For 7 crystals of space group P6_3/mmc, the table gives the band gaps obtained from PBE calculations in FLEUR MaX-R8.1. The crystal structures had been relaxed with rev-vdW-DF2 before these calculations. The column of mean atomic mass needs no calculation, since it follows from the formula.

| crystal | band gap (eV) | mean atomic mass (u) |
|---|---|---|
| WSe2 | 0.98 | 114 |
| FeTe2 | 0.00 | 104 |
| VTe2 | 0.00 | 102 |
| MoSe2 | 0.86 | 85 |
| MoS2 | 0.89 | 53 |
| GaN | 1.38 | 42 |
| C | 0.00 | 12 |

For these crystals, knowing the band gap says little about the mean atomic mass.

As is usual for PBE, the calculated band gaps tend to be smaller than measured ones.